Calculations with PET-OMat-S in UPET supplied the density and mean nearest-neighbour distance shown below for 11 crystals of three elements. The column of mean atomic mass is fixed by the formula of each crystal and is not a computed result.

```
crystal   structure  mean atomic mass (u)  density (g/cm³)  mean nearest-neighbour distance (Å)
LiCrO2         R-3m                    23            4.108                               2.0633
Mg14VGa        Amm2                    29            2.221                               3.0646
ScGa3O6          Cm                    35            5.244                               1.9346
Ga3AlN4          Pc                    37            5.290                               1.9315
HfV3O8         Immm                    38            5.819                               1.9450
ZnGa2O4      spinel                    38            5.890                               2.0082
Ti2AlRh      P4/mmm                    56            5.991                               2.7243
Ca2AgGe        Amm2                    65            4.180                               2.9928
Zr3Hf2N5       R-3m                    70            9.734                               2.2649
WMoN            R3m                    98           13.381                               2.1635
GaAgTe2        R-3m                   108            7.112                               2.9238
```

There is a general tendency for the density to be higher in crystals with a higher mean atomic mass. The tendency does not hold for Ca2AgGe and HfV3O8. With a mean atomic mass of 65 u, Ca2AgGe exceeds HfV3O8 (38 u), while its density of 4.180 g/cm³ is lower than the 5.819 g/cm³ of HfV3O8.

The atoms of Ca2AgGe are heavier than those of HfV3O8, yet Ca2AgGe is less dense. The explanation is the volume per atom, 25.89 Å³ for Ca2AgGe and 10.92 Å³ for HfV3O8. Density being mean atomic mass divided by volume per atom, the additional room outweighs the heavier atoms. In this table the highest density belongs to WMoN (13.381 g/cm³) and the lowest to Mg14VGa (2.221 g/cm³). Averaged over the 3 crystals that contain nitrogen, the density is 9.468 g/cm³. The remaining crystals average 5.071 g/cm³.